### Crystals of two elements compared by minimum direct gap, electronic permittivity and static permittivity

The table lists minimum direct gap, electronic permittivity and static permittivity for 7 crystals of two elements. All values were calculated with PBEsol+D3(BJ)-ATM in the unnamed code.

```
crystal            minimum direct gap (eV)  electronic relative permittivity  static relative permittivity
ThO2 (fluorite)                       4.49                              4.91                         19.26
MgS (rock salt)                       3.94                              5.54                         13.40
MgH2 (rutile)                         4.48                              4.19                         10.77
MgBr2 (rutile)                        3.23                              3.73                          8.73
MgCl2 (rutile)                        4.70                              3.12                          7.42
BeS (zinc blende)                     5.56                              5.43                          7.15
MgF2 (rutile)                         6.99                              2.04                          5.34
```

No crystal in the table exceeds MgF2 in minimum direct gap, at 6.99 eV. None falls below MgBr2, at 3.23 eV. Where the minimum direct gap is larger, the static permittivity is mostly lower. Compare ThO2 with MgBr2. The minimum direct gap is 4.49 eV for ThO2 and 3.23 eV for MgBr2. The static permittivity is 19.26 and 8.73. So ThO2 has the larger minimum direct gap and yet the higher static permittivity. Going down a group gives MgF2 6.99 eV, MgCl2 4.70 eV, MgBr2 3.23 eV. The minimum direct gap goes down every time. ThO2 and MgH2 match in minimum direct gap (4.49 eV, 4.48 eV) but not in static permittivity (19.26, 10.77).